## Computed Young's modulus, minimum direct gap and transverse speed of sound of crystals of two elements

Each of the 10 crystals of two elements in the table has been treated with PBEsol+D3(BJ) in SIESTA 5.4.2, and the Young's modulus, minimum direct gap and transverse speed of sound given there are the results of these calculations.

| crystal | structure | Young's modulus (GPa) | minimum direct gap (eV) | transverse speed of sound (km/s) |
|---|---|---|---|---|
| CdTe | wurtzite | 32.2 | 0.91 | 1.394 |
| CuCl | rock salt | 33.1 | 2.12 | 1.459 |
| CdSe | zinc blende | 35.2 | 0.69 | 1.462 |
| ZnTe | wurtzite | 53.2 | 1.48 | 1.860 |
| MgSe | zinc blende | 40.5 | 2.77 | 2.115 |
| GaSb | zinc blende | 81.4 | 0.21 | 2.394 |
| AlSb | zinc blende | 75.5 | 1.75 | 2.619 |
| SiO2 | rutile | 508.4 | 5.33 | 6.998 |
| SiC | wurtzite | 435.9 | 3.86 | 7.577 |
| SiC | zinc blende | 442.3 | 4.46 | 7.643 |

Of the crystals listed, SiO2 has the highest Young's modulus, at 508.4 GPa, and CdTe the lowest, at 32.2 GPa. The table shows a general tendency for the transverse speed of sound to rise with the Young's modulus, even if individual crystals depart from it. Counter to this trend, the Young's modulus of ZnTe (53.2 GPa) is higher than that of MgSe (40.5 GPa), and yet the transverse speed of sound of ZnTe (1.860 km/s) is lower than that of MgSe (2.115 km/s). Of the crystals listed, 3 contain silicon. Their mean Young's modulus is 462.2 GPa, against 50.2 GPa for the remainder.